**Calculated values of formation energy and mean nearest-neighbour distance for crystals that contain iridium**

For 10 crystals that contain iridium, the formation energy and mean nearest-neighbour distance were calculated with LAK using VASP. The results are tabulated below.

```json
[
  {"crystal": "NbIr6Mo", "structure": "P-6m2", "formation energy (eV/atom)": -0.53, "mean nearest-neighbour distance (Å)": 2.7400},
  {"crystal": "IrRu", "structure": "WC type", "formation energy (eV/atom)": -0.05, "mean nearest-neighbour distance (Å)": 2.6998},
  {"crystal": "Ta7Ir", "structure": "Pm-3", "formation energy (eV/atom)": -0.30, "mean nearest-neighbour distance (Å)": 2.6989},
  {"crystal": "NiIrSi4", "structure": "P4/mmm", "formation energy (eV/atom)": -0.36, "mean nearest-neighbour distance (Å)": 2.3796},
  {"crystal": "IrRuO4", "structure": "Cmmm", "formation energy (eV/atom)": -1.23, "mean nearest-neighbour distance (Å)": 1.9720},
  {"crystal": "IrMo7", "structure": "Pm-3", "formation energy (eV/atom)": -0.02, "mean nearest-neighbour distance (Å)": 2.5906},
  {"crystal": "Ti7Ir", "structure": "Pm-3", "formation energy (eV/atom)": -0.17, "mean nearest-neighbour distance (Å)": 2.6246},
  {"crystal": "TiNbIr6", "structure": "P-6m2", "formation energy (eV/atom)": -0.71, "mean nearest-neighbour distance (Å)": 2.7448},
  {"crystal": "TaNbIr6", "structure": "P-6m2", "formation energy (eV/atom)": -0.72, "mean nearest-neighbour distance (Å)": 2.7600},
  {"crystal": "NbCo2Ir", "structure": "Heusler", "formation energy (eV/atom)": -0.20, "mean nearest-neighbour distance (Å)": 2.6479}
]
```

The highest formation energy in the table belonged to IrMo7 (-0.02 eV/atom), the lowest to IrRuO4 (-1.23 eV/atom). Across the entries, the mean nearest-neighbour distance and the formation energy varied without a clear pattern between them.